We calculated the mean nearest-neighbour distance and density of 18 crystals that contain indium with r2SCAN, using VASP, and the results are collected in the table. The column for mean atomic mass is determined by the formula alone, not by the calculations.

```
crystal             mean atomic mass (u)  mean nearest-neighbour distance (Å)  density (g/cm³)
InSb (I-4m2)                      118.29                                 3.04             7.12
Ga3In5Te8 (C2)                    112.75                                 2.77             5.85
AlIn6Sb2As5 (Cm)                   95.29                                 2.63             5.40
MgIn2SnAs4 (P1)                    84.04                                 2.61             4.98
In4SbAsP2 (Pm)                     89.74                                 2.60             5.19
Al3InSb2As2 (Cmm2)                 73.64                                 2.56             4.47
GaIn4Sb4N (Cm)                    103.00                                 2.51             5.92
In6As3P2N (P3m1)                   82.47                                 2.49             5.42
GaIn2P3 (P3m1)                     65.38                                 2.46             4.55
Al4In6As2P7N (Pm)                  58.88                                 2.38             4.28
AlInGe4N2 (P-6m2)                  57.54                                 2.36             5.44
Be3InAs2P (P-6m2)                  46.10                                 2.30             4.48
ScInN2 (P4/nmm)                    46.95                                 2.25             6.45
Al2In4P3N3 (P3m1)                  54.02                                 2.19             4.83
Na3InF6 (P2_1/c)                   29.78                                 2.13             3.75
Sc2Al2InN5 (Imm2)                  32.87                                 2.12             5.21
Ca2VInO6 (P4/mmm)                  34.19                                 2.07             4.59
InWO4 (Cmmm)                       60.44                                 1.98             8.28
```

- Of all the crystals listed, InSb has the largest mean nearest-neighbour distance (3.04 Å) and InWO4 the smallest (1.98 Å).
- On the whole, crystals with a higher mean atomic mass also have a larger mean nearest-neighbour distance, though the pattern is not without exceptions.
- One exception is InWO4 compared with Be3InAs2P. Although the mean atomic mass of InWO4 is higher, at 60.44 u against 46.10 u, its mean nearest-neighbour distance of 1.98 Å is smaller than the 2.30 Å of Be3InAs2P.
- A second exception concerns GaIn4Sb4N and MgIn2SnAs4. GaIn4Sb4N has the higher mean atomic mass, 103.00 u against 84.04 u, yet its mean nearest-neighbour distance is smaller than that of MgIn2SnAs4, 2.51 Å against 2.61 Å.

These results say nothing about whether every crystal here can be made, and some of them exist only on paper.